The table below lists the defect formation energy and outward shift of the neighbours of 15 point defects in crystals that contain magnesium, calculated with MACE-MPA-0 in MACE.

\begin{tabular}{lrrrr}
\hline
crystal & crystal structure & defect & defect formation energy (eV) & mean outward shift of neighbours (Å) \\
\hline
MgZn7O8 & Amm2 & Mg-on-Zn antisite (site 3 of 4), cell of 32 atoms & -2.385 & -0.018 \\
Mg2GaNi3 & R-3m & Ga-on-Ni antisite, cell of 24 atoms & -0.109 & 0.034 \\
YMgAg & P-62m & Mg-on-Ag antisite, cell of 27 atoms & 0.215 & 0.090 \\
MgAl2 & P-3m1 & Al vacancy, cell of 26 atoms & 0.730 & -0.007 \\
MgAlAg2 & Heusler & Mg vacancy, cell of 31 atoms & 0.916 & -0.159 \\
LaMg4Si3 & P4/mmm & Si vacancy (9-fold site), cell of 31 atoms & 1.414 & -0.185 \\
MgZrCu2C2 & P4/mmm & Cu vacancy, cell of 23 atoms & 1.433 & 0.016 \\
MgPb3S4 & R-3m & Pb vacancy (site 1 of 2), cell of 31 atoms & 1.500 & 0.083 \\
Mg3FeB8 & Cmmm & Mg vacancy (site 1 of 2), cell of 23 atoms & 1.654 & 0.045 \\
MgB2 & P6/mmm & B vacancy, cell of 23 atoms & 2.055 & 0.250 \\
Mg3ZnS4 & Cmmm & S vacancy (next to 4 Mg and 2 Zn), cell of 31 atoms & 3.135 & -0.161 \\
Mg5CdO6 & C2/m & Cd-on-Mg antisite (site 2 of 3), cell of 36 atoms & 3.766 & 0.124 \\
MgZnGe2O6 & R3 & Ge-on-Mg antisite, cell of 40 atoms & 4.673 & 0.013 \\
Mg2SeS & R3m & S vacancy (site 2 of 2), cell of 31 atoms & 4.764 & -0.228 \\
MgZn4O5 & R3m & Zn vacancy (site 2 of 4), cell of 29 atoms & 4.867 & 0.191 \\
\hline
\end{tabular}

The outward shift of the neighbours ranges from -0.228 Å for the S vacancy in Mg2SeS to 0.250 Å for the B vacancy in MgB2. No clear trend connects the defect formation energy with the outward shift of the neighbours for these crystals.